Results for crystals with the Heusler structure that contain nickel: density, elastic constant C11 and lattice parameter a

Scope: 9 crystals with the Heusler structure that contain nickel. Quantities: density, elastic constant C11 and lattice parameter a. All were calculated with PET-OMAD-S in UPET.

<table>
<tr><th>crystal</th><th>density (g/cm³)</th><th>C11 (GPa)</th><th>a (Å)</th></tr>
<tr><td>MgNi2Sn</td><td>7.6</td><td>149.97</td><td>6.0928</td></tr>
<tr><td>HfNi2Sn</td><td>11.5</td><td>194.60</td><td>6.2018</td></tr>
<tr><td>TaInNi2</td><td>12.1</td><td>219.07</td><td>6.0987</td></tr>
<tr><td>MgInNi2</td><td>7.5</td><td>123.36</td><td>6.1008</td></tr>
<tr><td>TiAlNi2</td><td>6.5</td><td>210.63</td><td>5.8281</td></tr>
<tr><td>ZrAlNi2</td><td>7.1</td><td>203.02</td><td>6.0545</td></tr>
<tr><td>ScGaNi2</td><td>7.3</td><td>170.75</td><td>5.9599</td></tr>
<tr><td>ZrNi2Sn</td><td>9.0</td><td>186.05</td><td>6.2264</td></tr>
<tr><td>ZrGaNi2</td><td>8.4</td><td>188.13</td><td>6.0332</td></tr>
</table>

Sorting by density roughly sorts by lattice parameter a too. A higher density mostly means a larger lattice parameter a. TaInNi2 and ZrNi2Sn go against this. TaInNi2 has the higher density (12.1 g/cm³ against 9.0 g/cm³), yet its lattice parameter a is smaller: 6.0987 Å against 6.2264 Å. The density of TaInNi2 is the highest in the set (12.1 g/cm³). The density of TiAlNi2 is the lowest (6.5 g/cm³).